Films with (110) faces and their calculated mean nearest-neighbour distance and maximum atomic spin moment

VASP calculations at the PBEsol level were carried out for 11 films with (110) faces, and the resulting mean nearest-neighbour distance and maximum atomic spin moment are tabulated below.

\begin{tabular}{lrrrr}
\hline
crystal & crystal structure & film & mean nearest-neighbour distance (Å) & max. spin moment of an atom (μB) \\
\hline
CoSi(110) & CsCl type & 7.8 Å & 2.321 & 0.229 \\
AlCoCu(110) & half-Heusler & 5.8 Å & 2.327 & 1.290 \\
CoNiPt(110) & I4mm & 3.7 Å & 2.367 & 1.980 \\
NiCu2(110) & – & 8 Å, Ni at the surface & 2.396 & 0.321 \\
Mn2Fe5Co3(110) & – & 10 Å, Mn at the surface & 2.410 & 2.903 \\
FeNi(110) & P4/mmm & 5.1 Å & 2.412 & 2.920 \\
Al2FeNi3(110) & – & 12 Å, Fe at the surface & 2.436 & 2.994 \\
MnInNi2(110) & Heusler & 4.2 Å & 2.467 & 3.668 \\
MnNi2Sb(110) & Heusler & 4.2 Å & 2.484 & 3.790 \\
NiAu2(110) & – & 9 Å, Ni at the surface & 2.508 & 0.542 \\
MnRh(110) & CsCl type & 16.9 Å & 2.555 & 3.725 \\
\hline
\end{tabular}

Where the mean nearest-neighbour distance is larger, the maximum atomic spin moment is, as a rule, larger too. This tendency is not followed by NiAu2(110) and FeNi(110). Although NiAu2(110) has the larger mean nearest-neighbour distance (2.508 Å against 2.412 Å), its maximum atomic spin moment is smaller (0.542 μB against 2.920 μB). A further exception is given by NiCu2(110) and AlCoCu(110). The mean nearest-neighbour distance of NiCu2(110) (2.396 Å) is larger than that of AlCoCu(110) (2.327 Å), yet the maximum atomic spin moment of NiCu2(110) (0.321 μB) is smaller than that of AlCoCu(110) (1.290 μB).